I ran GFN1-xTB calculations in tblite 0.8.0 for 11 crystals of space group P2/m, and the table gives the resulting density and volume per atom. The mean atomic mass was not a result of the calculations but followed from the formula.

| crystal | density (g/cm³) | volume per atom (Å³) | mean atomic mass (u) |
|---|---|---|---|
| W2Se3S | 9.60 | 18.4 | 106.11 |
| SiGeSn2 | 5.08 | 27.7 | 84.53 |
| Ge3Sn | 5.35 | 26.1 | 84.15 |
| GaAlAs2 | 4.19 | 24.4 | 61.64 |
| SiGe3 | 4.31 | 23.7 | 61.49 |
| IrRu3O8 | 7.99 | 10.8 | 51.95 |
| TiRu3O8 | 6.50 | 10.2 | 39.92 |
| Si3Ge | 2.89 | 22.6 | 39.22 |
| HfTi7N8 | 7.02 | 9.2 | 39.10 |
| V6CN5 | 6.40 | 8.4 | 32.31 |
| Ti6CN5 | 5.49 | 9.3 | 30.77 |

Crystals with a larger volume per atom mostly had a higher mean atomic mass as well. This did not hold for GaAlAs2 compared with W2Se3S. With a larger volume per atom of 24.4 Å³ against 18.4 Å³, GaAlAs2 still had a lower mean atomic mass, 61.64 u against 106.11 u. The smallest volume per atom belonged to V6CN5 (8.4 Å³) and the largest volume per atom to SiGeSn2 (27.7 Å³). The 4 crystals that contain germanium had a mean volume per atom of 25.0 Å³, against 13.0 Å³ for the rest.